A comparison of change in volume per atom and distance to the site's neighbours across point defects in crystals that contain gallium

Here we consider 7 point defects in crystals that contain gallium and report their change in volume per atom and distance to the site's neighbours, which were calculated at the MACE-MPA-0 level with MACE.

| crystal | crystal structure | defect | change in volume (%) | mean distance to neighbours (Å) |
|---|---|---|---|---|
| Ga3SbAs2 | Cm | 8.33% Be | -2.441 | 2.3639 |
| AlGaInAs3 | P3m1 | S-doped, cell of 24 atoms | -1.400 | 2.5869 |
| Ga2CS | P3m1 | Si-doped, +2% biaxial strain in the (0001) plane, cell of 36 atoms | -0.503 | 1.9560 |
| GaInAsP | Cm | 12.5% Hf | -0.309 | 2.5751 |
| Ga2SbAs | R3m | Cd-doped, cell of 28 atoms | 1.453 | 2.7321 |
| GaNi3 | Cu3Au type | Sn-doped, cell of 32 atoms | 1.650 | 2.6027 |
| GaAl3N4 | P-43m | S-doped, cell of 32 atoms | 4.708 | 2.2548 |

Of all entries, S-doped GaAl3N4 shows the largest change in volume per atom and Ga3SbAs2 with 8.33% Be the smallest. The distance to the site's neighbours does not follow the change in volume per atom in any recognizable way across these crystals. The 4 crystals that contain arsenic have a mean change in volume per atom of -0.674 %, compared with 1.952 % for the rest.